**Worked example: mean nearest-neighbour distance and minimum direct gap of films with (11-20) faces**

The mean nearest-neighbour distance and minimum direct gap of 11 films with (11-20) faces were calculated with r2SCAN. The program was GPAW. The results are in the table.

```
crystal          crystal structure    film  mean nearest-neighbour distance (Å)  minimum direct gap (eV)
Al2InAs3(11-20)               P3m1   6.2 Å                                2.469                     0.86
AlGeP(11-20)                  P3m1   9.8 Å                                2.362                     0.66
Ga2AsP(11-20)                  R3m   6.0 Å                                2.376                     0.84
InAgSe2(11-20)                P3m1   8.6 Å                                2.562                     1.07
Cd2PCl(11-20)                 P3m1   4.3 Å                                2.464                     2.63
AlP(11-20)                wurtzite   9.7 Å                                2.335                     2.35
Cs2O(11-20)                   R-3m  10.3 Å                                2.708                     1.15
AlAs(11-20)               wurtzite  10.0 Å                                2.431                     2.18
GaAlAs2(11-20)                P3m1  12.0 Å                                2.433                     1.80
CdTe(11-20)               wurtzite   6.9 Å                                2.778                     2.25
CsLiS(11-20)              P6_3/mmc   4.3 Å                                2.607                     2.58
```

Of all the crystals, Cd2PCl(11-20) has the largest minimum direct gap. It is 2.63 eV. At the other end stands AlGeP(11-20), with 0.66 eV. Compare the minimum direct gap with the mean nearest-neighbour distance. No clear pattern appears.